Calculated maximum atomic spin moment, density and degree of spin polarisation near the Fermi level for crystals of two elements

Each of the 10 crystals of two elements in the table was calculated with optB88-vdW in VASP, and the columns give the maximum atomic spin moment, density and degree of spin polarisation near the Fermi level that came out.

| crystal | structure | max. spin moment of an atom (μB) | density (g/cm³) | degree of spin polarisation (%) |
|---|---|---|---|---|
| MnAs | Pnma | 1.897 | 7.497 | 24.96 |
| VFe | CsCl type | 0.959 | 7.529 | 59.80 |
| Fe3As | Cu3Au type | 2.465 | 8.040 | 21.69 |
| Ni2H | R-3m | 0.222 | 8.285 | 53.37 |
| FeCo | Cmmm | 2.546 | 8.442 | 64.92 |
| FeCo | Amm2 | 2.617 | 8.442 | 63.05 |
| FeNi | WC type | 2.430 | 8.508 | 52.14 |
| FeCo3 | Cu3Au type | 2.529 | 8.803 | 60.21 |
| MnRh | CsCl type | 3.411 | 9.477 | 76.03 |
| FeIr3 | Cu3Au type | 2.713 | 18.646 | 29.74 |

Among these crystals, MnAs has the lowest density, 7.497 g/cm³, while FeIr3 has the highest density, 18.646 g/cm³. Most crystals with a larger maximum atomic spin moment also show a higher density, but this holds as a tendency rather than a rule. The tendency does not hold for MnAs and Ni2H. The maximum atomic spin moment of MnAs is larger, 1.897 μB compared with 0.222 μB, but its density, 7.497 g/cm³, is lower than that of Ni2H, 8.285 g/cm³.